Crystals of space group R-3c compared by elastic constant C13, minimum optical phonon frequency and elastic constant C33

Here 12 crystals of space group R-3c are set side by side by their elastic constant C13, minimum optical phonon frequency and elastic constant C33. Every value was computed with MACE-MPA-0 using MACE.

\begin{tabular}{lrrr}
\hline
crystal & C13 (GPa) & min. optical phonon at Γ (cm⁻¹) & C33 (GPa) \\
\hline
ScTiO3 & 118.8 & -255.77 & 112.5 \\
ScCoO3 & 69.3 & -224.52 & 161.7 \\
ScInO3 & 78.1 & -151.62 & 158.3 \\
LiBiO3 & 70.4 & -132.25 & 153.0 \\
YTiO3 & 130.1 & -104.44 & 196.9 \\
Al5Ni & 80.7 & 42.77 & 110.7 \\
TaCu5 & 99.6 & 47.27 & 222.6 \\
Cu5W & 118.5 & 58.44 & 268.5 \\
Zr3C & 91.5 & 83.53 & 202.7 \\
Zr3N & 91.8 & 91.37 & 231.3 \\
Al2S3 & 57.3 & 160.07 & 172.8 \\
AlBO3 & 92.9 & 283.63 & 357.4 \\
\hline
\end{tabular}

The highest minimum optical phonon frequency in the table belongs to AlBO3, at 283.63 cm⁻¹, while ScTiO3 sits at the other end with -255.77 cm⁻¹. As a rule, crystals with a higher elastic constant C33 here also have a higher minimum optical phonon frequency, though the pattern is not without exceptions. Not every crystal follows suit. Although ScCoO3 exceeds Al5Ni in elastic constant C33, with 161.7 GPa against 110.7 GPa, its minimum optical phonon frequency of -224.52 cm⁻¹ is lower than that of Al5Ni, which is 42.77 cm⁻¹. Any negative value among the phonon frequencies in the table should be read as an imaginary frequency. Such a frequency signals that the structure cannot remain stable in the form shown.